# Computed density, c-axis lattice thermal conductivity at 300 K and minimum direct gap for crystals of four elements

We calculated the density, c-axis lattice thermal conductivity at 300 K and minimum direct gap of 8 crystals of four elements with r2SCAN, using VASP 6.6.1, and collected the results in the table.

```
crystal     structure  density (g/cm³)  c-axis lattice thermal conductivity at 300 K (W/(m K))  minimum direct gap (eV)
Mg3ZnSn2O8       R-3m              5.3                                                   19.36                    1.895
Al3B2As3P2        R3m              3.5                                                   14.20                    0.787
CsAlC2O6          R-3              3.5                                                    1.63                    5.457
CaAlAsO        P6_3mc              3.5                                                    6.86                    2.964
NaLi2LaP2       P-3m1              3.5                                                    1.85                    1.487
RbAlC2O6          R-3              3.2                                                    1.68                    5.569
KAlC2O6           R-3              2.7                                                    1.80                    5.683
CaAlPO         P6_3mc              2.7                                                    9.70                    3.489
```

In most cases a crystal with a larger minimum direct gap than another has a lower c-axis lattice thermal conductivity at 300 K. An exception is KAlC2O6: its minimum direct gap is larger than that of CsAlC2O6 (5.683 eV against 5.457 eV), yet its c-axis lattice thermal conductivity at 300 K is higher (1.80 W/(m K) against 1.63 W/(m K)). A series in which one element moves down its group shows the c-axis lattice thermal conductivity at 300 K decreasing at every step: KAlC2O6 1.80 W/(m K), RbAlC2O6 1.68 W/(m K), CsAlC2O6 1.63 W/(m K).

Not all of these crystals may be possible to make, and calculations of this kind cannot decide that. Some exist only on paper.